## Calculated distance to the site's neighbours and change in volume per atom for point defects in crystals that contain nitrogen

Calculated quantities: distance to the site's neighbours and change in volume per atom. Set: 18 point defects in crystals that contain nitrogen. Method: optB88-vdW. Program: CP2K.

```
crystal    crystal structure                      defect  mean distance to neighbours (Å)  change in volume (%)
BSbN2                   P3m1   C-doped, cell of 32 atoms                             1.71                −0.105
VCrWN3                  P3m1                     8.33% C                             2.11                 0.108
Al3Ga3PN5               P3m1  Zn-doped, cell of 36 atoms                             2.11                 0.482
TaVWN3                   P-6                      25% Nb                             2.16                 0.233
NbN                NiAs type                      25% Ta                             2.21                −0.535
TiN                rock salt  Lu-doped, cell of 32 atoms                             2.22                 2.328
ScN                rock salt                    12.5% Hf                             2.22                −0.051
YSc2InN4                Pmmm  Ga-doped, cell of 32 atoms                             2.24                −1.601
HfTiCN                  P4mm                    12.5% Zr                             2.26                 0.369
YSc2In2N5                R3m                    16.7% Zr                             2.27                 0.433
Zr2Hf3N5                C2/m                       20% O                             2.34                 0.221
Zr3Hf2N5                R-3m                       20% O                             2.34                 0.127
Zr5HfN6                P-6m2                     16.7% B                             2.35                 3.291
Zr2HfN3                 Immm                     16.7% O                             2.35                 0.278
Ti2NbCN2                Imm2                       10% P                             2.37                 3.908
Mg2MoN2Cl              P-6m2  Bi-doped, cell of 24 atoms                             2.48                 5.366
Ca2N                    R-3m                       25% C                             2.48                 4.039
ScAlN2                  R-3m                      25% Si                             2.75                17.176
```

Crystals with a larger distance to the site's neighbours mostly have a larger change in volume per atom as well. Compare Zr3Hf2N5 with 20% O (distance to the site's neighbours 2.34 Å, change in volume per atom 0.127 %) with Zn-doped Al3Ga3PN5 (distance to the site's neighbours 2.11 Å, change in volume per atom 0.482 %). Here the crystal with the larger distance to the site's neighbours has the smaller change in volume per atom. Of all entries, ScAlN2 with 25% Si has the largest change in volume per atom, 17.176 %, and Ga-doped YSc2InN4 the smallest, −1.601 %.